**Gap between filled and empty levels and maximum shift of a host atom across point defects in crystals that contain oxygen**

Let's start with the table. It has 12 point defects in crystals that contain oxygen, and the gap between filled and empty levels and maximum shift of a host atom for each come from calculations with PBEsol in the unnamed code.

```
crystal,crystal structure,defect,gap between filled and empty levels (eV),max. shift of a host atom (Å)
TaNbAl2O8,Cm,"O vacancy (site 8 of 8), cell of 35 atoms",0.9,0.068
Ba2ZrTiO6,Fm-3m,"O vacancy (site 2 of 3), cell of 29 atoms",0.0,0.072
ThO2,Pnma,"O vacancy (3-fold site), cell of 23 atoms",0.4,0.082
GeSn3O8,Cmmm,"Ge-on-Sn antisite (site 1 of 2), cell of 48 atoms",0.7,0.122
Li6PBrO5,F-43m,"Li interstitial, cell of 53 atoms",0.0,0.129
AlGaIn2O6,P-6m2,"Ga-on-In antisite, cell of 30 atoms",1.7,0.133
SrTiO3,P4/mmm,"Ti vacancy, +1.5% biaxial strain in the (001) plane, cell of 29 atoms",0.0,0.172
Ga2O3,R-3c,"Ga vacancy, cell of 39 atoms",0.0,0.255
ZnAl3GaCdO8,R3m,"O vacancy (next to 3 Al and 1 Zn), cell of 27 atoms",1.5,0.345
WO3,P4/ncc,"H interstitial, cell of 33 atoms",0.0,0.364
MgTiO3,–,"O vacancy, sheet, cell of 29 atoms",0.1,1.576
ZrGeO4,P4/nbm,"Zr interstitial, cell of 25 atoms",0.5,2.722
```

If you try to match maximum shift of a host atom against gap between filled and empty levels, nothing systematic comes out here. The maximum shift of a host atom spans from 0.068 Å for the O vacancy in TaNbAl2O8 up to 2.722 Å for the Zr interstitial in ZrGeO4.